This page collects 8 crystals of space group R3m together with their formation energy and density, which we calculated with PBEsol using VASP.

```
crystal     formation energy (eV/atom)  density (g/cm³)
GePbCO                            0.30             8.09
Ga4InAs2N3                       -0.12             5.94
Co3Si2SeS                        -0.31             6.39
Ti3TaCo8                         -0.33             9.33
Al7Sb2P5                         -0.37             3.06
GaAgTeO                          -0.39             7.12
Hf6NbC4N3                        -1.35            12.69
Y2ScAl2N5                        -1.39             4.10
```

Looking at the density, the values span from 3.06 g/cm³ for Al7Sb2P5 to 12.69 g/cm³ for Hf6NbC4N3. No clear trend links the density to the formation energy in the data shown here.